Computed mean nearest-neighbour distance and formation energy for crystals of space group Cm that contain sulfur

Here are the mean nearest-neighbour distance and formation energy I calculated for 9 crystals of space group Cm that contain sulfur, using PBE+D3(BJ) as implemented in the unnamed plane-wave code. The mean atomic mass in the table is not a result of the calculations but follows directly from the formula.

| crystal | mean nearest-neighbour distance (Å) | formation energy (eV/atom) | mean atomic mass (u) |
|---|---|---|---|
| P2SeS2 | 2.261 | −0.09 | 41.0 |
| Sb4Te3Se2S | 2.901 | −0.23 | 106.0 |
| Re2Mo2Se3S5 | 2.422 | −0.60 | 80.1 |
| W2Se3S | 2.469 | −0.66 | 106.1 |
| Ta2PdSe3S3 | 2.444 | −0.83 | 89.0 |
| MoSeS | 2.441 | −0.85 | 69.0 |
| Hf2Sn2Se3S5 | 2.595 | −1.02 | 82.6 |
| ZrHf2Se5S | 2.626 | −1.39 | 97.2 |
| W4S3O5 | 2.124 | −1.49 | 76.0 |

The mean nearest-neighbour distance ranges from 2.124 Å for W4S3O5 up to 2.901 Å for Sb4Te3Se2S. The mean atomic mass follows the mean nearest-neighbour distance fairly well, in the sense that crystals whose mean nearest-neighbour distance is larger mostly have a higher mean atomic mass too. An example that does not follow the pattern is ZrHf2Se5S, whose mean nearest-neighbour distance of 2.626 Å exceeds the 2.469 Å of W2Se3S, while the mean atomic mass of ZrHf2Se5S (97.2 u) is lower than that of W2Se3S (106.1 u). A similar mean nearest-neighbour distance does not guarantee a similar mean atomic mass: W2Se3S and MoSeS have mean nearest-neighbour distances of 2.469 Å and 2.441 Å but mean atomic masses of 106.1 u and 69.0 u.